We use LAMMPS to calculate, with rigid-ion Morse, the surface energy and mean nearest-neighbour distance of 11 films with (0001) faces. The table collects the results.

| crystal | crystal structure | film | surface energy (J/m²) | mean nearest-neighbour distance (Å) |
|---|---|---|---|---|
| Ti3Zn2O8(0001) | R-3m | 9.4 Å | 0.687 | 1.9500 |
| Li2MnO2(0001) | P-3m1 | 20.9 Å | 0.692 | 2.0344 |
| TiCoO3(0001) | R-3 | 9.3 Å | 0.980 | 1.9319 |
| MgSnO3(0001) | R-3 | 18.6 Å | 0.982 | 2.0120 |
| CaSnO3(0001) | R-3 | 15.2 Å | 1.002 | 2.0838 |
| Gd2O3(0001) | R-3c | 5.0 Å | 1.220 | 2.1511 |
| MgGeO3(0001) | R-3 | 18.6 Å | 1.222 | 1.8809 |
| MgSiO3(0001) | R-3 | 4.6 Å | 1.455 | 1.8363 |
| MgTiO3(0001) | R-3 | 18.7 Å | 2.227 | 1.8869 |
| SiO2(0001) | P3_221 | 5.5 Å | 2.651 | 1.5122 |
| Al2O3(0001) | R-3c | 6.6 Å | 2.657 | 1.7419 |

On the whole, the crystals with the larger mean nearest-neighbour distance have the lower surface energy. The tendency fails for Gd2O3(0001) against Ti3Zn2O8(0001): the mean nearest-neighbour distance of Gd2O3(0001) is larger (2.1511 Å versus 1.9500 Å), and still its surface energy is higher (1.220 J/m² versus 0.687 J/m²). With a mean nearest-neighbour distance of 1.8809 Å for MgGeO3(0001) and 1.8869 Å for MgTiO3(0001), the two are close. Their surface energy is not: 1.222 J/m² and 2.227 J/m².